### Minimum direct gaps of crystals that contain gallium

The values of minimum direct gaps in this table are calculated, not measured. They come from PBEsol runs in Quantum ESPRESSO for 7 crystals that contain gallium. Structures were relaxed beforehand with PBE. The column of mean atomic mass comes from the formula, not from the calculations.

| crystal | structure | minimum direct gap (eV) | mean atomic mass (u) |
|---|---|---|---|
| Al2GaInN4 | I-42m | 1.709 | 36.82 |
| Al3Ga2P5 | I-4m2 | 1.532 | 37.53 |
| AlGa4N5 | I-4m2 | 1.893 | 37.59 |
| AlGa5N6 | P31m | 2.045 | 38.30 |
| ScGaInN3 | P-3m1 | 1.073 | 45.25 |
| Ga3In4BN8 | Pm | 0.323 | 49.46 |
| GaAlSb2 | P-4m2 | 0.286 | 85.06 |

In this table, the mean atomic mass tends to be lower where the minimum direct gap is larger. AlGa5N6 and Al2GaInN4 do not fit the tendency. The minimum direct gap is 2.045 eV for AlGa5N6 and 1.709 eV for Al2GaInN4. The mean atomic mass is 38.30 u for AlGa5N6 and 36.82 u for Al2GaInN4, so the mean atomic mass of AlGa5N6 is higher.